We calculated the minimum direct gaps of 9 crystals of space group Amm2 that contain sulfur with HSE06@PBE, using GPAW. The table collects the results. Before these calculations, the structures had been relaxed with PBEsol. Unlike the other columns, the mean atomic mass is taken from the formula alone.

| crystal | mean atomic mass (u) | minimum direct gap (eV) |
|---|---|---|
| Mg3CdS4 | 39.2 | 3.6 |
| MgZn3Se2S2 | 55.3 | 2.8 |
| MgCd3Se2S2 | 72.9 | 2.1 |
| Ge2Pb4TeSe4S | 120.8 | 0.7 |
| NaLi2S3 | 22.2 | 2.6 |
| MgZn2CdS4 | 49.5 | 3.0 |
| Zn4Te2SeS | 78.5 | 1.8 |
| Zn3CdS4 | 54.6 | 2.9 |
| CaCdS2O8 | 28.7 | 6.1 |

Crystals with a larger minimum direct gap mostly have a lower mean atomic mass. NaLi2S3 and MgZn2CdS4 are one counterexample. The minimum direct gap of MgZn2CdS4 (3.0 eV) is larger than that of NaLi2S3 (2.6 eV), but the mean atomic mass of MgZn2CdS4 (49.5 u) is higher than that of NaLi2S3 (22.2 u). The minimum direct gap ranges from 0.7 eV for Ge2Pb4TeSe4S up to 6.1 eV for CaCdS2O8.